For 7 sheets that contain tungsten, the table gives ionisation energy, effective hole mass and mean nearest-neighbour distance. The values come from r2SCAN+D3(BJ) calculations that I run in VASP.

| crystal | form | ionisation energy (eV) | hole mass (mₑ) | mean nearest-neighbour distance (Å) |
|---|---|---|---|---|
| WMoSe4 | 2 layers | 5.3 | 1.277 | 2.527 |
| WS2 | 2 layers | 5.5 | 0.936 | 2.406 |
| WMoS4 | 2 layers | 5.6 | 0.989 | 2.401 |
| WMoTe2S2 | 2 layers | 5.1 | 2.740 | 2.513 |
| W2SeS3 | single layer | 5.7 | 0.406 | 2.424 |
| WTeSe | single layer | 5.0 | 0.499 | 2.603 |
| W2Se3S | single layer | 5.4 | 0.423 | 2.468 |

W2SeS3 has the highest ionisation energy in the table, 5.7 eV, and WTeSe the lowest, 5.0 eV. Crystals with a higher ionisation energy mostly have a smaller mean nearest-neighbour distance, though not without exception. WMoSe4 and WMoTe2S2 go against this: WMoSe4 has the higher ionisation energy (5.3 eV against 5.1 eV), yet its mean nearest-neighbour distance is larger, 2.527 Å against 2.513 Å.